Listed below are the band gap and formation energy of 9 crystals of space group I-42d, as calculated in CP2K 2026.2 with LDA.

```
crystal  band gap (eV)  formation energy (eV/atom)
ZnGeP2            1.09                     -0.2294
ZnCN2             3.60                     -0.2660
ZnSiP2            1.16                     -0.3353
SnS2              1.64                     -0.3790
SiGeN2            0.00                     -0.4922
CaSiAs2           0.66                     -0.5858
MgGeN2            2.99                     -0.8827
Mg2TeSe           2.12                     -0.9869
Mg2SeS            2.61                     -1.3008
```

- For the crystals considered here, the formation energy and the band gap vary largely independently of each other.
- The band gap ranges from 0.00 eV for SiGeN2 to 3.60 eV for ZnCN2.
- A mean band gap of 0.61 eV is found for the 3 crystals that contain silicon, compared with 2.34 eV for the rest of the table.